# Band gaps of crystals that contain potassium

The band gaps shown for these 16 crystals that contain potassium are calculated values, obtained with PBEsol in Elk 10.4.9. One column stands apart: the mean atomic mass follows from the composition, not from the calculations.

| crystal | structure | mean atomic mass (u) | band gap (eV) |
|---|---|---|---|
| KCuTe | P6_3/mmc | 76.75 | 0.6 |
| K2AlInTe4 | I-42m | 91.30 | 1.2 |
| K2Te | antifluorite | 68.60 | 2.2 |
| KNa2Bi | Heusler | 73.51 | 0.0 |
| K2AgSbCl6 | Fm-3m | 52.05 | 1.1 |
| KLiTe | P6_3/mmc | 57.88 | 2.4 |
| KAg2PS4 | I-42m | 51.76 | 1.2 |
| KI | rock salt | 83.00 | 3.9 |
| KSnAs | P6_3mc | 77.58 | 0.4 |
| K4H3Br | Pm-3m | 29.91 | 3.1 |
| K3As | Fm-3m | 48.05 | 0.6 |
| KNa2Sb | Heusler | 51.71 | 0.8 |
| KCdSb | P4/nmm | 91.09 | 0.0 |
| K2LaLuTe4 | C2/m | 112.81 | 1.3 |
| KAlTe2 | I4/mcm | 80.32 | 1.6 |
| KF | rock salt | 29.05 | 6.2 |

As far as this table goes, band gap and mean atomic mass appear unrelated.

Whether every crystal here can actually be made is a question these calculations cannot answer, and some are known only on paper.